Calculations with PBE0@PBE, run in GPAW, supply the minimum direct gaps of the 10 crystals that contain zinc in the table. The structures we use had previously been relaxed with a different method, r2SCAN. The mean atomic mass in the table follows from the formula and not from the calculations.

| crystal | mean atomic mass (u) | minimum direct gap (eV) |
|---|---|---|
| ZnSiO3 (Imm2) | 28 | 5.3 |
| MgZnO2 (R-3m) | 30 | 5.6 |
| MgZn2CdSi2O8 (C2) | 32 | 5.2 |
| Zn4Si3GeN8 (P-4) | 33 | 5.2 |
| Mg2Zn3CdO6 (Cm) | 38 | 3.6 |
| ZnO (rock salt) | 41 | 4.4 |
| ZnSnO3 (R-3) | 46 | 4.2 |
| Zn3P2 (P4_2/nmc) | 52 | 1.8 |
| CdZnS2 (P3m1) | 60 | 2.9 |
| Zn2Cd4Te5Se (Pmm2) | 108 | 2.1 |

The table shows a tendency for the minimum direct gap to decrease as the mean atomic mass increases. Compare MgZnO2 with ZnSiO3: the mean atomic mass of MgZnO2, 30 u, exceeds that of ZnSiO3, 28 u, yet the minimum direct gap of MgZnO2, 5.6 eV, is larger than the 5.3 eV of ZnSiO3.